The table reports density of states near the Fermi level and defect formation energy for 12 point defects in crystals that contain niobium. These values were not measured but calculated, with r2SCAN in VASP 6.6.1.

| crystal | crystal structure | defect | DOS within 0.4 eV of the Fermi level (states/eV per atom) | defect formation energy (eV) |
|---|---|---|---|---|
| Nb15In | Pm-3m | N interstitial, cell of 33 atoms | 1.0 | −2.4 |
| Ta5NbN3 | Cm | Nb-on-Ta antisite (site 3 of 3), cell of 27 atoms | 0.3 | −0.1 |
| HfTaNb2N4 | P3m1 | Ta-on-Nb antisite (site 1 of 2), cell of 32 atoms | 0.2 | 0.2 |
| TiNbAl6 | C2/m | H interstitial, cell of 25 atoms | 0.2 | 0.2 |
| Nb2WSi3C6 | P3m1 | C vacancy (site 5 of 6), cell of 47 atoms | 0.3 | 1.0 |
| Ti3NbSi4 | Pmmm | Si vacancy (next to 4 Si and 8 Ti), cell of 31 atoms | 0.6 | 1.9 |
| NbVC2 | R-3m | O interstitial, cell of 29 atoms | 0.4 | 2.0 |
| Ti2NbAl9 | C2/m | Al vacancy (site 4 of 4), cell of 23 atoms | 0.5 | 2.6 |
| TiNbGe4 | F222 | Nb vacancy, cell of 35 atoms | 0.4 | 2.7 |
| HfTaNb4N6 | Amm2 | N vacancy (next to 1 Hf, 3 Nb and 2 Ta), cell of 23 atoms | 0.3 | 3.1 |
| Nb4WCN4 | P3m1 | N vacancy (site 3 of 4), cell of 39 atoms | 0.3 | 3.8 |
| TiNbB2 | Amm2 | Nb vacancy, cell of 27 atoms | 0.4 | 5.2 |

Values of the defect formation energy range from −2.4 eV for the N interstitial in Nb15In to 5.2 eV for the Nb vacancy in TiNbB2. The defect formation energy and the density of states near the Fermi level do not appear to be related in any systematic way here.

The defects are treated as neutral, and their energies refer to atoms exchanged with the pure elements.